**Mean nearest-neighbour distance and formation energy for a set of crystals that contain zinc**

Below, 16 crystals that contain zinc are compared by their mean nearest-neighbour distance and formation energy. Every entry is a calculated result, obtained with MACE-MPA-0 in MACE 0.3.16.

```
crystal    structure  mean nearest-neighbour distance (Å)  formation energy (eV/atom)
NaZnSb        P4/nmm                               2.9510                     -0.3221
ZrZn2Al       P4/mmm                               2.8746                     -0.4047
ZnIn2Pd         Pmm2                               2.8281                     -0.1860
Mg2ZnPd       P4/mmm                               2.7920                     -0.4287
SrZnS2          R-3m                               2.7260                     -1.2096
Zn2SeS            Cm                               2.3987                     -0.7567
La2ZnSnO6        R-3                               2.1404                     -2.6508
CaZnCd2O4       Amm2                               2.1090                     -1.6683
ZnCdCu2O4       Pmm2                               2.0912                     -0.8416
ZnPt3O6         Cmmm                               2.0353                     -0.8439
MgZnCdO3          P1                               2.0223                     -1.8019
Zn3GaInO6        R3m                               2.0036                     -1.7143
MgZnGa4O8      F-43m                               2.0033                     -2.1126
MgZn3O4           Pc                               1.9944                     -1.8672
HfZn4SnO8       P2/m                               1.9840                     -2.0255
Ti3Zn2O8        R-3m                               1.9710                     -2.6278
```

The formation energy ranges from -2.6508 eV/atom for La2ZnSnO6 to -0.1860 eV/atom for ZnIn2Pd. The table shows a tendency for the mean nearest-neighbour distance to grow as the formation energy grows. The tendency does not hold for Zn3GaInO6 and La2ZnSnO6: Zn3GaInO6 has the higher formation energy, -1.7143 eV/atom against -2.6508 eV/atom, but a smaller mean nearest-neighbour distance, 2.0036 Å against 2.1404 Å. Averaged over the 10 crystals that contain oxygen, the formation energy is -1.8154 eV/atom. The remaining crystals average -0.5513 eV/atom.